### Calculated maximum zone-centre phonon frequency without LO shift and band gap for a set of crystals that contain gallium

The table lists maximum zone-centre phonon frequency without LO shift and band gap for 15 crystals that contain gallium, calculated at the vdW-DF-C09 level with SIESTA 5.4.2. Such calculations do not show whether all of these crystals can be made, and some exist only on paper.

```
crystal                   max. phonon at Γ, no LO shift (cm⁻¹)  band gap (eV)
GaInSe2 (R-3m)                                           158.9           0.00
GaBi (zinc blende)                                       179.9           0.00
SrGaSn (P6_3/mmc)                                        196.6           0.00
GaAs (zinc blende)                                       267.7           0.25
AlGaIn2Sb4 (Amm2)                                        299.9           0.00
GaIn2As2P (Imm2)                                         316.1           0.00
Ga3AlAs4 (P-43m)                                         355.7           0.66
GaS (P6_3/mmc)                                           363.4           1.51
AlGaSe5 (I-4)                                            368.4           1.55
GaInN2 (P3m1)                                            637.0           0.23
Sc2GaN3 (P-3m1)                                          648.8           0.77
GaBP2 (P3m1)                                             707.7           0.32
GaInCu2O4 (P-3m1)                                        723.2           0.39
YGaO3 (cubic perovskite)                                 735.9           2.73
ScGaCu2O4 (P-3m1)                                        742.2           1.02
```

Similar maximum zone-centre phonon frequency without LO shift (723.2 cm⁻¹ for GaInCu2O4, 735.9 cm⁻¹ for YGaO3) does not imply similar band gap here: 0.39 eV against 2.73 eV. Maximum zone-centre phonon frequency without LO shift and band gap tend to increase together across the table.

The trend does not hold for GaBP2 and GaS: with a higher maximum zone-centre phonon frequency without LO shift (707.7 cm⁻¹ against 363.4 cm⁻¹), GaBP2 has a smaller band gap (0.32 eV against 1.51 eV). The mean band gap is 1.38 eV for the 3 crystals that contain oxygen and 0.44 eV for all others.